Point defects in crystals that contain germanium compared by distance to the site's neighbours and maximum gap near the Fermi level

The table lists distance to the site's neighbours and maximum gap near the Fermi level for 13 point defects in crystals that contain germanium. All values were calculated with PBEsol in VASP 6.6.1.

| crystal | crystal structure | defect | mean distance to neighbours (Å) | max. gap near the Fermi level (eV) |
|---|---|---|---|---|
| Si3GeO8 | C2/m | 16.7% Al | 1.8720 | 3.825 |
| MgZnGe2O6 | R3 | Ga-doped, cell of 40 atoms | 1.9823 | 2.966 |
| SiGe2SnO8 | C2 | Al-doped, cell of 24 atoms | 1.7514 | 2.880 |
| SiGeO4 | Cmmm | 6.25% N, −1% biaxial strain in the (001) plane | 1.8452 | 2.455 |
| Mg2SiGeN4 | Pc | C-doped, cell of 32 atoms | 1.9997 | 2.338 |
| HfGeO4 | Cmmm | 6.25% F, −0.8% biaxial strain in the (010) plane | 2.0838 | 1.859 |
| SiGeN2O | Cm | P-doped, cell of 30 atoms | 2.2151 | 1.845 |
| Ge2SiN4 | Pm | Sb-doped, cell of 28 atoms | 2.0424 | 1.479 |
| GeO2 | P4_2/mnm | Cl-doped, cell of 24 atoms | 2.2830 | 0.712 |
| Ge3Sn3N8 | P-6 | O-doped, cell of 28 atoms | 2.0154 | 0.364 |
| Si5Ge | I-4m2 | B-doped, cell of 30 atoms | 2.0560 | 0.364 |
| Si5Ge2 | R3m | As-doped, cell of 42 atoms | 2.4401 | 0.251 |
| SiGe | P3m1 | Sb-doped, cell of 24 atoms | 2.5831 | 0.251 |

Sb-doped SiGe has the largest distance to the site's neighbours in the table, 2.5831 Å. Al-doped SiGe2SnO8 has the smallest distance to the site's neighbours, 1.7514 Å. Crystals with a larger maximum gap near the Fermi level tend to have a smaller distance to the site's neighbours. P-doped SiGeN2O and O-doped Ge3Sn3N8 go against this. P-doped SiGeN2O has the larger maximum gap near the Fermi level (1.845 eV against 0.364 eV) but the larger distance to the site's neighbours (2.2151 Å against 2.0154 Å).